**Results for crystals that contain lanthanum: maximum zone-centre phonon frequency without LO shift, formation energy, bulk modulus and volume per atom**

Below are the maximum zone-centre phonon frequency without LO shift, formation energy, bulk modulus and volume per atom of 18 crystals that contain lanthanum. All values were calculated with MACE-MPA-0 using MACE.

| crystal | structure | max. phonon at Γ, no LO shift (cm⁻¹) | formation energy (eV/atom) | bulk modulus (GPa) | volume per atom (Å³) |
|---|---|---|---|---|---|
| Li2LaGa | Heusler | 303.40 | -0.270 | 52.25 | 20.3 |
| LaCeH6 | R-3m | 1058.88 | -0.614 | 77.34 | 10.3 |
| LaFePtGe2 | I-4m2 | 203.75 | -0.686 | 86.70 | 18.8 |
| LaTaTe4 | Cmc2_1 | 174.67 | -0.700 | 38.29 | 32.3 |
| LaGa2 | P6/mmm | 222.99 | -0.721 | 62.69 | 24.2 |
| La2As | I4/mmm | 143.07 | -0.994 | 56.87 | 28.6 |
| LaTiRu2O6 | R3 | 555.64 | -2.088 | 173.71 | 12.1 |
| LaNbPb2O6 | C2/m | 695.84 | -2.366 | 97.08 | 15.9 |
| La4S5O | Cm | 424.10 | -2.399 | 59.18 | 25.8 |
| NaLaNb2O6 | P4/mmm | 565.79 | -2.777 | 186.19 | 13.3 |
| LaTi2CuO6 | P4/mmm | 775.73 | -2.780 | 203.09 | 11.9 |
| La2TiCuO6 | Fm-3m | 749.66 | -2.821 | 183.06 | 12.3 |
| La2ReO5 | P4/n | 704.42 | -2.993 | 132.17 | 14.9 |
| La2TiGaO6 | P4/mmm | 626.67 | -3.073 | 194.69 | 12.2 |
| La2YGaO6 | R-3 | 622.72 | -3.175 | 122.61 | 13.9 |
| LaYNb2O8 | C2 | 766.61 | -3.268 | 120.49 | 13.6 |
| La3TiO6 | Pm | 452.44 | -3.435 | 110.14 | 15.4 |
| LaLuScAlO6 | R3 | 642.21 | -3.436 | 121.29 | 12.9 |

Bulk modulus ranges from 38.29 GPa for LaTaTe4 to 203.09 GPa for LaTi2CuO6. Where the bulk modulus is higher, the volume per atom tends to be smaller. One exception is La2ReO5: its bulk modulus is higher than that of LaCeH6 (132.17 GPa against 77.34 GPa), yet its volume per atom is larger (14.9 Å³ against 10.3 Å³). Averaged over the 5 crystals that contain titanium, the bulk modulus is 172.94 GPa. For the rest it is 93.32 GPa.